A data brief on films with (001) faces: minimum direct gap, ionisation energy and electron affinity

The minimum direct gap, ionisation energy and electron affinity shown for the following 11 films with (001) faces were obtained by calculation, with LDA as the method and VASP as the code. All geometries had been relaxed with PBE prior to the calculations reported here.

```
crystal       crystal structure             film  minimum direct gap (eV)  ionisation energy (eV)  electron affinity (eV)
Sc2AlN3(001)               Immm           18.5 Å                    0.667                     3.7                     3.1
BaO2(001)                I4/mmm           10.4 Å                    2.263                     4.7                     2.5
SiGe2Sn(001)               C2/m  7.1 Å, H-capped                    0.890                     4.8                     3.9
Ga2O3(001)                 C2/m           11.4 Å                    0.928                     7.1                     6.2
CsAlBr4(001)               Pnma           10.3 Å                    4.056                     7.2                     3.1
LaNbO4(001)              I4_1/a           14.7 Å                    3.905                     7.2                     3.4
MgGeO3(001)                C2/m           11.8 Å                    2.465                     7.3                     4.9
HfO2(001)                  Pbca            5.1 Å                    3.044                     7.6                     4.6
ZrSiO4(001)              I4_1/a            8.0 Å                    4.083                     7.7                     3.7
ZrGeO4(001)              I4_1/a           10.7 Å                    3.573                     7.8                     4.3
SiO2(001)              P4_12_12            8.8 Å                    3.498                     8.4                     4.9
```

Among these crystals, ZrSiO4(001) has the largest minimum direct gap (4.083 eV) and Sc2AlN3(001) the smallest (0.667 eV). On the whole, the minimum direct gap and the ionisation energy rise together: a larger minimum direct gap mostly goes with a higher ionisation energy. Compare CsAlBr4(001) with SiO2(001): the minimum direct gap is 4.056 eV for CsAlBr4(001) and 3.498 eV for SiO2(001), so CsAlBr4(001) has the larger minimum direct gap. Its ionisation energy, however, is lower, 7.2 eV against 8.4 eV.